## Results for crystals that contain magnesium: formation energy, minimum direct gap and volume per atom

The table lists the formation energy, minimum direct gap and volume per atom of 18 crystals that contain magnesium, calculated with AM05 in SIESTA 5.4.2.

```
crystal      structure  formation energy (eV/atom)  minimum direct gap (eV)  volume per atom (Å³)
MgF2            rutile                      −3.545                      6.7                11.395
MgSiN2          Pna2_1                      −1.343                      4.5                10.806
Mg4SiGeO8         P3m1                      −2.509                      3.7                10.989
Mg6Se5S           P3m1                      −1.245                      2.8                26.303
Mg2Zn3S5           R3m                      −0.921                      2.5                21.181
Mg2ZnS3          P-3m1                      −1.203                      2.2                17.119
Mg2SiSnO6           Cm                      −2.242                      2.1                11.923
Mg2TeS           P-4m2                      −1.054                      2.0                28.278
MgZnSe2         P6_3mc                      −0.881                      1.7                25.193
Mg3Zn4Se5S2        R3m                      −0.874                      1.7                23.682
Mg2Zn3Se5          R3m                      −0.815                      1.6                24.805
Mg2Zn3O5          Imm2                      −1.904                      1.6                11.990
CsMg4As2P       P4/mmm                      −0.662                      1.4                26.366
SrMg2N2           P4mm                      −0.781                      1.4                16.486
Mg2GaAgTe4       I-42m                      −0.482                      1.2                32.187
Mg2ZrSnO6       P4/mmm                      −2.029                      1.0                13.272
MgCd2S3           Immm                      −0.832                      0.7                19.246
Mg3AsP            Cmme                      −0.377                      0.6                23.054
```

In general, the formation energy rises with the volume per atom, although not in every case. The tendency does not hold between Mg6Se5S and SrMg2N2: the volume per atom is 26.303 Å³ for Mg6Se5S and 16.486 Å³ for SrMg2N2, but the formation energy is −1.245 eV/atom for Mg6Se5S and −0.781 eV/atom for SrMg2N2, so Mg6Se5S has the lower formation energy. Likewise, Mg2TeS reaches a larger volume per atom than Mg3AsP, 28.278 Å³ compared with 23.054 Å³, while its formation energy is lower, with −1.054 eV/atom for Mg2TeS and −0.377 eV/atom for Mg3AsP. Averaged over the 3 crystals that contain silicon, the volume per atom is 11.239 Å³, compared with 21.370 Å³ for the rest. The largest volume per atom belongs to Mg2GaAgTe4 (32.187 Å³), the smallest to MgSiN2 (10.806 Å³).